### Computed maximum gap near the Fermi level and defect formation energy of selected sulfur vacancies in crystals that contain sulfur

This entry collects calculated values of the maximum gap near the Fermi level and defect formation energy for 12 sulfur vacancies in crystals that contain sulfur. All calculations were carried out in SIESTA 5.4.2 at the PBE level.

| crystal | crystal structure | defect | max. gap near the Fermi level (eV) | defect formation energy (eV) |
|---|---|---|---|---|
| ZnS | wurtzite | S vacancy, −1% biaxial strain in the (0001) plane, cell of 35 atoms | 2.3 | 2.325 |
| Zn2SeS | P-4m2 | S vacancy, cell of 31 atoms | 1.9 | 3.652 |
| Zn6SeS5 | P3m1 | S vacancy (site 3 of 5), cell of 35 atoms | 1.9 | 3.753 |
| Zn5CdS6 | P3m1 | S vacancy (site 1 of 6), cell of 35 atoms | 1.8 | 3.849 |
| MgCdSeS | R3m | S vacancy, cell of 27 atoms | 1.7 | 3.178 |
| CdS | zinc blende | S vacancy, cell of 31 atoms | 1.7 | 1.574 |
| MgHgS2 | P-4m2 | S vacancy, cell of 31 atoms | 1.7 | 2.373 |
| NaS2 | I-42d | S vacancy (2-fold site), cell of 23 atoms | 1.4 | -0.475 |
| NbCu3Se3S | R3m | S vacancy, cell of 31 atoms | 1.2 | 3.888 |
| Sc2ZnS4 | spinel | S vacancy, cell of 27 atoms | 0.9 | 3.873 |
| Zn2CdSeS2 | P3m1 | S vacancy (next to 1 Cd and 3 Zn), cell of 23 atoms | 0.8 | 3.713 |
| HfSn3S8 | R-3m | S vacancy (next to 3 Sn), cell of 23 atoms | 0.4 | 1.056 |

Within this table, the defect formation energy and the maximum gap near the Fermi level show no clear relation to each other. Among the crystals listed, the S vacancy in ZnS has the largest maximum gap near the Fermi level, at 2.3 eV, and the S vacancy in HfSn3S8 the smallest, at 0.4 eV. The S vacancy in Zn6SeS5 and the S vacancy in Zn2CdSeS2 have nearly the same defect formation energy, 3.753 eV and 3.713 eV, yet differ clearly in maximum gap near the Fermi level, with 1.9 eV against 0.8 eV.

Only neutral defects are treated, and the energies assume that atoms are exchanged with the pure elements.